# Calculated values: defect formation energy and outward shift of the neighbours of point defects in crystals that contain iodine

Calculations with PET-OMat-S+D3(BJ) in UPET supplied the defect formation energy and outward shift of the neighbours of the 10 point defects in crystals that contain iodine shown in the table.

\begin{tabular}{lrrrr}
\hline
crystal & crystal structure & defect & defect formation energy (eV) & mean outward shift of neighbours (Å) \\
\hline
LaIO & P4/nmm & La vacancy, cell of 23 atoms & 11.68 & 0.26 \\
Cs2PdI6 & Fm-3m & Cs vacancy, cell of 35 atoms & 4.30 & -0.02 \\
NiIBr & R3m & Ni vacancy, cell of 23 atoms & 0.74 & 0.05 \\
CuI & zinc blende & Cu vacancy, cell of 31 atoms & -1.33 & -0.12 \\
GaCuI4 & I-4 & Cu vacancy, cell of 29 atoms & 0.22 & -0.07 \\
SbSI & Pnma & S vacancy, cell of 23 atoms & 1.66 & -0.15 \\
MgHgI4 & P2\_1/m & I-on-Hg antisite, cell of 24 atoms & 1.19 & 0.18 \\
Li2IBr & P3m1 & Li vacancy (next to 3 Br and 1 I), cell of 35 atoms & 2.96 & -0.04 \\
LiAgAu2I8 & P-1 & Ag-on-Au antisite (site 1 of 2), cell of 24 atoms & 0.09 & 0.05 \\
MgI2 & CdI2 type & Mg-on-I antisite, cell of 27 atoms & 7.83 & -0.71 \\
\hline
\end{tabular}

The defect formation energy is highest for the La vacancy in LaIO, with 11.68 eV, and lowest for the Cu vacancy in CuI, with -1.33 eV. The defect formation energy does not follow the outward shift of the neighbours in any evident manner here.

Each defect is neutral, and its energy is calculated for atoms exchanged with the pure elements.